Worked example: the Drude plasma energy and lattice parameter b of crystals of space group Imm2

We begin with a table of 10 crystals of space group Imm2. It shows the Drude plasma energy and lattice parameter b of each crystal, calculated in the unnamed plane-wave code with r2SCAN.

```
crystal   Drude plasma energy (eV)  b (Å)
TiTaNbC3                     6.421   4.42
ZrV2CN2                      4.663   4.27
Ti2VMoN2                     2.968   4.24
ZrNb2CN2                     6.604   4.45
WMoN2                        7.247   5.73
HfTaWC3                      6.415   4.48
ZrHfTiN3                     7.281   4.47
TiTaVC3                      5.367   4.33
ZrTiMoN3                     4.644   4.40
HfTaMoC3                     5.536   4.49
```

Of the crystals in the table, ZrHfTiN3 has the highest Drude plasma energy, 7.281 eV, and Ti2VMoN2 has the lowest, 2.968 eV. Broadly speaking, the lattice parameter b increases with the Drude plasma energy in this set, so that a higher Drude plasma energy generally means a larger lattice parameter b.

The tendency does not hold for every pair. Compare ZrNb2CN2 and HfTaMoC3: ZrNb2CN2 has the higher Drude plasma energy (6.604 eV against 5.536 eV), while its lattice parameter b is smaller (4.45 Å against 4.49 Å). It is useful to divide the table into two groups. For the 3 crystals that contain vanadium, the mean Drude plasma energy is 4.333 eV. For the other crystals it is 6.307 eV. These results do not settle whether each crystal can be made in practice. Some of the crystals considered here exist only on paper.